## Table of volume per atom and minimum direct gap: crystals of space group Pm

Using VASP at the PBEsol level, I obtained the volume per atom and minimum direct gap of 13 crystals of space group Pm, as listed below. The column of mean atomic mass needs no calculation, since the formula determines it.

```
crystal     volume per atom (Å³)  mean atomic mass (u)  minimum direct gap (eV)
ZrHfTi2Se8                 21.11                  83.1                    0.157
B8PN7                       6.54                  13.5                    0.266
Ga3In2B3N8                 10.03                  36.5                    0.366
CuSbSe2O8                  14.42                  39.3                    0.617
Tl2S3N2O3                  19.59                  58.1                    0.989
Mg3HgSe4                   26.84                  73.7                    1.154
Be7HgTe8                   23.52                  80.3                    1.184
SiGe3Sn2N8                 13.20                  42.5                    1.403
Hf2TiSiO8                  10.81                  46.7                    1.937
K2GeSnCl6                  29.38                  48.2                    2.836
LiNbAlSbO6                 11.89                  34.5                    2.859
ZrGe3O8                    13.47                  36.4                    3.383
ZrHfGe2O8                  11.27                  45.2                    3.963
```

In this table ZrHfGe2O8 has the largest minimum direct gap, 3.963 eV, and ZrHfTi2Se8 the smallest, 0.157 eV. The mean atomic mass and the minimum direct gap do not appear to be related in any clear way here. Averaged over the 4 crystals that contain germanium, the minimum direct gap is 2.896 eV. The remaining crystals average 1.059 eV.